This table reports calculated electron affinity and minimum direct gap for 17 films with (11-20) faces. The calculations used PBE in VASP.

\begin{tabular}{lrrrr}
\hline
crystal & crystal structure & film & electron affinity (eV) & minimum direct gap (eV) \\
\hline
RbTlSnF6(11-20) & P3m1 & 6.2 Å & 1.99 & 4.915 \\
LiTaO3(11-20) & R3c & 5.2 Å & 2.47 & 3.851 \\
BaMgC2O6(11-20) & R-3m & 7.6 Å & 2.57 & 3.798 \\
InAgS2(11-20) & R-3m & 7.6 Å & 3.85 & 2.558 \\
Cd2TeS(11-20) & R3m & 4.4 Å & 3.66 & 2.045 \\
AlInO3(11-20) & R3c & 10.4 Å & 4.86 & 1.727 \\
ScAgS2(11-20) & R3m & 5.6 Å & 4.05 & 1.661 \\
ZnHgS2(11-20) & P3m1 & 8.0 Å & 4.45 & 1.500 \\
Li4IN(11-20) & R-3m & 3.9 Å & 2.14 & 1.373 \\
Pb4TeSeS2(11-20) & R3m & 8.8 Å & 3.46 & 1.336 \\
BaCd2Sb2(11-20) & P-3m1 & 4.9 Å & 3.02 & 1.209 \\
Hg3TeSeS(11-20) & P3m1 & 4.5 Å & 4.16 & 1.203 \\
InAuTe2(11-20) & P3m1 & 9.3 Å & 4.15 & 1.040 \\
Al2CuAgO4(11-20) & P-6m2 & 4.4 Å & 3.65 & 0.966 \\
KBiS2(11-20) & R-3m & 6.2 Å & 3.36 & 0.909 \\
TiSiC2(11-20) & P3m1 & 6.5 Å & 3.40 & 0.793 \\
Sr2NF(11-20) & R-3m & 7.6 Å & 1.83 & 0.584 \\
\hline
\end{tabular}

The table reveals no consistent connection between minimum direct gap and electron affinity. The mean electron affinity is 4.29 eV among the 3 crystals that contain indium and 3.16 eV among the remainder.